For this exercise we take 8 sulfur vacancies and tabulate their maximum shift of a host atom, maximum gap near the Fermi level and outward shift of the neighbours, values that were calculated with r2SCAN+rVV10 using VASP 6.6.1.

| crystal | crystal structure | defect | max. shift of a host atom (Å) | max. gap near the Fermi level (eV) | mean outward shift of neighbours (Å) |
|---|---|---|---|---|---|
| MnC2S2N2 | P-1 | S vacancy, cell of 27 atoms | 0.6 | 2.118 | −0.24 |
| PtSnSe2S2 | Pm | S vacancy (next to 1 Pt and 2 Sn), cell of 23 atoms | 0.7 | 0.728 | 0.10 |
| CdPbSeS | R3m | S vacancy, cell of 27 atoms | 0.2 | 0.681 | −0.01 |
| ZrSnS4 | P2/m | S vacancy (next to 2 Sn and 1 Zr), cell of 23 atoms | 0.4 | 0.681 | 0.15 |
| TaReMo2S8 | Pmm2 | S vacancy (site 2 of 4), cell of 23 atoms | 0.0 | 0.511 | −0.03 |
| PbS | P6_3mc | S vacancy, cell of 35 atoms | 0.2 | 0.389 | −0.11 |
| WSeS | P-6m2 | S vacancy, cell of 23 atoms | 0.0 | 0.332 | −0.04 |
| W3MoS8 | Pmm2 | S vacancy (site 4 of 4), cell of 23 atoms | 0.0 | 0.292 | −0.03 |

Of all the crystals in the table, the S vacancy in MnC2S2N2 has the largest maximum gap near the Fermi level, 2.118 eV, and the S vacancy in W3MoS8 the smallest, 0.292 eV. Broadly speaking, the crystals with a larger maximum shift of a host atom are also those with a larger maximum gap near the Fermi level, though the link is a tendency rather than a rule. The S vacancy in PtSnSe2S2 and the S vacancy in MnC2S2N2 go against this tendency. The S vacancy in PtSnSe2S2 has the larger maximum shift of a host atom (0.7 Å against 0.6 Å), yet its maximum gap near the Fermi level is smaller: 0.728 eV against 2.118 eV.